This memo covers 15 crystals of space group Cm. Their effective hole mass, band gap and volume per atom come from r2SCAN calculations run in VASP and are given in the table that follows.

```
crystal,hole mass (mₑ),band gap (eV),volume per atom (Å³)
ScAl2GaN4,2.3,3.54,11.7
Y3ScZrHfO10,1.8,4.85,15.0
ZrSi2SnSO7,1.4,2.33,12.7
Al2InBN4,0.8,2.54,10.5
Sc3AlIn3N7,0.8,1.73,11.6
Mg2ZnCd2Se2S3,0.7,2.08,24.3
Mg6Se5S,0.7,3.39,25.6
Tl3AsSe2S,0.4,0.97,29.4
Al5AsP4,0.4,1.82,20.9
In4Br3Cl,0.4,1.31,31.9
Ge5Te4S,0.3,0.60,26.6
Al4InSb5,0.2,1.36,30.6
Cd4HgTe2Se3,0.2,0.55,31.5
AlGa4InAs5P,0.2,1.00,23.2
AlGa2InSb4,0.1,0.54,30.5
```

The largest volume per atom in the table belongs to In4Br3Cl, and the smallest volume per atom belongs to Al2InBN4. The table shows an inverse tendency between effective hole mass and volume per atom. A larger effective hole mass mostly comes with a smaller volume per atom. When Tl3AsSe2S and AlGa4InAs5P are compared, the tendency is reversed: Tl3AsSe2S has the larger effective hole mass, 0.4 mₑ against 0.2 mₑ, yet its volume per atom is larger, 29.4 Å³ against 23.2 Å³. The 3 crystals that contain nitrogen have a mean volume per atom of 11.3 Å³. The others average 25.2 Å³.